Calculated maximum shift of a host atom and gap between filled and empty levels of point defects in crystals that contain molybdenum

Listed below are 6 point defects in crystals that contain molybdenum together with their maximum shift of a host atom and gap between filled and empty levels. These values were obtained from rev-vdW-DF2 calculations in Quantum ESPRESSO.

| crystal | crystal structure | defect | max. shift of a host atom (Å) | gap between filled and empty levels (eV) |
|---|---|---|---|---|
| WMoTe4 | Pmma | Mo-on-W antisite, cell of 24 atoms | 0.00 | 0.7 |
| CrMoSe2S2 | P3m1 | Se-on-S antisite (next to 3 Cr), cell of 24 atoms | 0.04 | 0.2 |
| Mo4Se7S | Pm | H interstitial, cell of 25 atoms | 0.05 | 0.0 |
| MoTeSe | P-3m1 | Cu interstitial, cell of 25 atoms | 0.09 | 0.0 |
| Mo2Te3Se | P3m1 | Te vacancy (site 1 of 3), cell of 23 atoms | 0.13 | 0.2 |
| MoS2 | P6_3/mmc | S interstitial, cell of 25 atoms | 0.99 | 0.6 |

No clear relation between maximum shift of a host atom and gap between filled and empty levels is apparent in this table.